For 9 crystals that contain tungsten we tabulate the density and mean nearest-neighbour distance. These are computed results, obtained with AM05 using SIESTA 5.4.2. We include the mean atomic mass for comparison, but it is derived from the formula rather than from the calculations.

| crystal | structure | density (g/cm³) | mean nearest-neighbour distance (Å) | mean atomic mass (u) |
|---|---|---|---|---|
| WO3 | P4/ncc | 7.07 | 1.8339 | 57.96 |
| Sr2WO4 | I4/mmm | 7.14 | 2.1285 | 60.44 |
| WMo3N4 | P6_3mc | 11.09 | 2.1370 | 65.96 |
| WO2 | rutile | 10.87 | 1.9694 | 71.95 |
| TiWN | Cm | 11.46 | 2.0657 | 81.90 |
| TiAlW2 | P4/mmm | 11.90 | 2.6652 | 110.63 |
| NbWMo2 | Cmmm | 12.22 | 2.7141 | 117.16 |
| NbW | P4/mmm | 13.61 | 2.6720 | 138.37 |
| W5Mo3 | P2 | 16.08 | 2.7202 | 150.88 |

There is a tendency, rather than a strict rule, for a larger mean nearest-neighbour distance to accompany a higher density. Compare Sr2WO4 with WO2. The mean nearest-neighbour distance is 2.1285 Å for Sr2WO4 and 1.9694 Å for WO2, so Sr2WO4 has the larger mean nearest-neighbour distance, but its density is lower: 7.14 g/cm³ against 10.87 g/cm³.